Minimum optical phonon frequency, volume per atom, formation energy and maximum zone-centre phonon frequency without LO shift of crystals of two elements

The table below lists the minimum optical phonon frequency, volume per atom, formation energy and maximum zone-centre phonon frequency without LO shift of 6 crystals of two elements, calculated with PBEsol in the unnamed code.

| crystal | min. optical phonon at Γ (cm⁻¹) | volume per atom (Å³) | formation energy (eV/atom) | max. phonon at Γ, no LO shift (cm⁻¹) |
|---|---|---|---|---|
| RhW (P4/mmm) | 142.30 | 14.44 | -0.187 | 184 |
| Al5Ru (Pmmm) | 131.48 | 14.92 | -0.238 | 424 |
| TiGa2 (I4/mmm) | 102.26 | 15.78 | -0.251 | 225 |
| GaN (R3m) | 87.02 | 11.37 | -0.584 | 703 |
| Si5Ge3 (Cm) | 75.55 | 20.97 | 0.012 | 487 |
| CaSn3 (Cu3Au type) | 41.33 | 25.79 | -0.456 | 183 |

The largest volume per atom in the set belongs to CaSn3 (25.79 Å³), and the smallest belongs to GaN (11.37 Å³). The volume per atom and the minimum optical phonon frequency largely move against each other, and a lower minimum optical phonon frequency is found mostly among the crystals whose volume per atom is larger. Compare Al5Ru with GaN. The former has the larger volume per atom, 14.92 Å³ against 11.37 Å³, but its minimum optical phonon frequency is higher, 131.48 cm⁻¹ against 87.02 cm⁻¹.